### Table of mean nearest-neighbour distance and minimum optical phonon frequency for crystals of three elements

For 19 crystals of three elements, we calculated the mean nearest-neighbour distance and minimum optical phonon frequency with PET-OMat-S in UPET 0.3.1, and the results are gathered in the table below.

```
crystal,structure,mean nearest-neighbour distance (Å),min. optical phonon at Γ (cm⁻¹)
ScIn7N8,C2/m,2.3319,81.6
RbLiS2,P3m1,2.6290,-146.7
NiWP2,P-3m1,2.3464,136.6
HfSnS4,Pc,2.5602,58.4
Zr2Ta3N5,I4/mmm,2.2211,-153.2
Co3Ni3Mo2,Pmmm,2.5144,136.0
Zr3HfN4,P4/mmm,2.2671,115.1
MgCdSe2,P3m1,2.6247,46.8
CoNi2Cu3,Cm,2.4237,104.4
BaAl3Cu,I4mm,2.7579,95.6
YAl2N3,P3m1,1.9618,79.2
TiAl8Ag3,C222,2.7031,-46.1
RuAsN,Pmn2_1,1.9811,148.9
Ag2PtIr3,P4mm,2.7356,60.1
AlInPt5,P4/mmm,2.6162,59.8
LaIn2N3,P-3m1,2.4374,57.2
NbWSi2,Immm,2.5437,-139.9
BeHg2Te3,Imm2,2.6025,24.3
Ni2PdPt,I-4m2,2.6336,140.3
```

The largest mean nearest-neighbour distance in the table belongs to BaAl3Cu (2.7579 Å). The smallest mean nearest-neighbour distance belongs to YAl2N3 (1.9618 Å). In this table, the mean nearest-neighbour distance and the minimum optical phonon frequency show no clear relation to each other. Although Co3Ni3Mo2 and NbWSi2 share nearly the same mean nearest-neighbour distance, 2.5144 Å and 2.5437 Å, they differ clearly in minimum optical phonon frequency, which is 136.0 cm⁻¹ for Co3Ni3Mo2 and -139.9 cm⁻¹ for NbWSi2. In the table of phonon frequencies, a negative entry stands for an imaginary frequency. Such a value tells us that the structure is not stable in this form.